**Point defects in crystals that contain oxygen compared by maximum atomic spin moment, maximum gap near the Fermi level and defect formation energy**

For 6 point defects in crystals that contain oxygen the table gives maximum atomic spin moment, maximum gap near the Fermi level and defect formation energy. The numbers were calculated with PBE+D3(BJ), run in GPAW 26.7.0.

| crystal | crystal structure | defect | max. spin moment of an atom (μB) | max. gap near the Fermi level (eV) | defect formation energy (eV) |
|---|---|---|---|---|---|
| WMoO4 | P-6m2 | W vacancy, cell of 23 atoms | 0.0 | 0.4 | 5.20 |
| ZnAl2SiO6 | P-3m1 | Zn vacancy, cell of 39 atoms | 0.2 | 0.6 | 5.49 |
| MgAl2SiO6 | P-3m1 | Mg vacancy, cell of 39 atoms | 0.2 | 1.0 | 9.22 |
| Hg2SiO4 | Fddd | Hg vacancy, cell of 27 atoms | 0.2 | 1.5 | 3.78 |
| NaBH8O7 | P-1 | H vacancy (site 2 of 8), cell of 33 atoms | 0.3 | 3.4 | 2.99 |
| Ge2CO2 | I-4m2 | Ge vacancy, cell of 24 atoms | 0.4 | 1.4 | 8.04 |

On the whole, the crystals with a larger maximum gap near the Fermi level are also the ones with a larger maximum atomic spin moment. Take the Hg vacancy in Hg2SiO4 and the Ge vacancy in Ge2CO2: the maximum gap near the Fermi level is larger for the Hg vacancy in Hg2SiO4 (1.5 eV against 1.4 eV), but the maximum atomic spin moment is smaller (0.2 μB against 0.4 μB). All defects here are neutral. Their energies are for atoms exchanged with the pure elements.